For 16 crystals of space group Fm-3m I ran EAM calculations in LAMMPS 22 Jul 2025 to get the density and volume per atom. The values are in the table. The mean atomic mass is not a result of the calculations. It follows from the formula.

```
crystal  mean atomic mass (u)  density (g/cm³)  volume per atom (Å³)
AuW3                    187.1             18.3                16.976
PdPt3                   172.9             18.6                15.451
AgW3                    164.8             16.4                16.642
W3Mo                    161.9             16.9                15.895
CuW3                    153.8             16.7                15.331
TiW3                    149.8             15.2                16.329
Ag3Pb                   132.7             10.9                20.265
Ag3W                    126.9             12.2                17.224
AuMo3                   121.2             12.3                16.421
Ag6Mo                   106.2              9.3                19.041
TaNi3                    89.3             12.2                12.106
Cu7W                     78.6             10.6                12.269
AlCu7                    59.0              7.9                12.389
AlCu3                    54.4              6.8                13.219
AlFe3                    48.6              6.4                12.537
Mg7Zr                    32.7              2.5                21.901
```

I get the lowest density for Mg7Zr (2.5 g/cm³) and the highest density for PdPt3 (18.6 g/cm³). Where the density is higher, the mean atomic mass is usually higher too. The rule is not strict. One exception is AuMo3: its density is higher than that of Ag3Pb (12.3 g/cm³ against 10.9 g/cm³), yet its mean atomic mass is lower (121.2 u against 132.7 u). Although the atoms of Ag3Pb are heavier than those of AuMo3, it comes out less dense, because each atom occupies 20.265 Å³ while in AuMo3 it is 16.421 Å³. Mean density: 7.0 g/cm³ over the 3 crystals that contain aluminium, 13.2 g/cm³ over all others. I followed one element down its group: CuW3 16.7 g/cm³, AgW3 16.4 g/cm³, AuW3 18.3 g/cm³. The density goes up at some steps and down at others.